**Surface energy and mean nearest-neighbour distance of films with (001) faces**

All values in the following table come from PET-OMat-S calculations in UPET and give the surface energy and mean nearest-neighbour distance of 14 films with (001) faces.

| crystal | crystal structure | film | surface energy (J/m²) | mean nearest-neighbour distance (Å) |
|---|---|---|---|---|
| CoRuSi2(001) | P2_1 | 9.1 Å | 1.930 | 2.34 |
| HfNb2CN2(001) | Immm | 18.8 Å | 1.796 | 2.19 |
| NiCu4(001) | C2/m | 16.3 Å | 1.682 | 2.49 |
| TiSi2(001) | Cmcm | 8.8 Å | 1.648 | 2.48 |
| Ta3Si4Ge2(001) | C2 | 6.7 Å | 1.645 | 2.59 |
| Al9Ir2(001) | P2_1/c | 13.1 Å | 1.611 | 2.51 |
| Ti2Si3Ge(001) | P2/c | 8.6 Å | 1.575 | 2.53 |
| Ti2NbN3(001) | I4/mmm | 6.4 Å | 1.148 | 2.11 |
| VC(001) | rock salt | 18.5 Å | 0.999 | 2.04 |
| TiNbN2(001) | I4_1/amd | 4.3 Å | 0.937 | 2.12 |
| FeAsS(001) | P2_1/c | 5.3 Å | 0.870 | 2.22 |
| MgZnO2(001) | I4_1/amd | 8.5 Å | 0.692 | 2.13 |
| Ba2MnO3(001) | C2/c | 19.0 Å | 0.606 | 2.25 |
| SnTe(001) | rock salt | 9.4 Å | 0.170 | 3.11 |

Knowing the surface energy of a crystal here does not tell you much about its mean nearest-neighbour distance, since the two are not related in any obvious way. SnTe(001) shows the largest mean nearest-neighbour distance in this set, 3.11 Å, and VC(001) the smallest, 2.04 Å.